## Films with (111) faces that contain nickel: mean nearest-neighbour distance and surface energy

The table lists mean nearest-neighbour distance and surface energy for 11 films with (111) faces that contain nickel. All values were calculated with MEAM in LAMMPS 22 Jul 2025.

| crystal | crystal structure | film | mean nearest-neighbour distance (Å) | surface energy (J/m²) |
|---|---|---|---|---|
| NiCu2(111) | fluorite | 12.7 Å | 2.34 | 0.9 |
| Ti2Ni(111) | antifluorite | 13.5 Å | 2.42 | 2.4 |
| AlNi3(111) | Cu3Au type | 4.1 Å | 2.45 | 1.7 |
| Ni(111) | fcc | 10.0 Å | 2.47 | 1.6 |
| Ni3Cu(111) | Cu3Au type | 8.1 Å | 2.47 | 1.4 |
| FeNi3(111) | Cu3Au type | 6.1 Å | 2.48 | 1.9 |
| MnNi3(111) | Cu3Au type | 8.1 Å | 2.49 | 1.6 |
| NiCu3(111) | Cu3Au type | 8.2 Å | 2.49 | 1.2 |
| Ni3Pt(111) | Cu3Au type | 4.2 Å | 2.50 | 1.6 |
| Ni3Pd(111) | Cu3Au type | 6.3 Å | 2.53 | 1.5 |
| NiPt3(111) | Cu3Au type | 9.0 Å | 2.67 | 1.7 |

There is no clear pattern between the mean nearest-neighbour distance and the surface energy in this data. Compare FeNi3(111) and NiCu3(111). Their mean nearest-neighbour distances are 2.48 Å and 2.49 Å, nearly equal. Their surface energies are 1.9 J/m² and 1.2 J/m², clearly apart.